**Single layers, band gap and mean nearest-neighbour distance**

Listed below are the band gap and mean nearest-neighbour distance of 13 single layers, as calculated with PBEsol in GPAW.

| crystal | band gap (eV) | mean nearest-neighbour distance (Å) |
|---|---|---|
| Nb2CO2 | 0.000 | 2.099 |
| In2S3 | 1.726 | 2.472 |
| Re3TeSe5 | 0.000 | 2.507 |
| Ge4I5Br3 | 1.933 | 2.860 |
| GaIn5TeSe5 | 1.422 | 2.615 |
| GeSnSb4S8 | 0.408 | 2.661 |
| VRe2Se2S4 | 0.000 | 2.372 |
| BiSbI5Br | 2.300 | 2.949 |
| VWSe4 | 0.000 | 2.489 |
| Zr2TeS3 | 0.000 | 2.591 |
| Hf2Pt2Se3S5 | 0.882 | 2.477 |
| Nb2CS2 | 0.000 | 2.322 |
| HgBr2 | 2.201 | 2.643 |

Averaged over the 3 crystals that contain bromine, the band gap is 2.145 eV. For the remaining crystals the mean is 0.444 eV. On the whole, a larger band gap tends to come with a larger mean nearest-neighbour distance. In2S3 and Zr2TeS3 go against this tendency. With a band gap of 1.726 eV, In2S3 is above Zr2TeS3 (0.000 eV), while the mean nearest-neighbour distance of In2S3, 2.472 Å, is smaller than that of Zr2TeS3, 2.591 Å.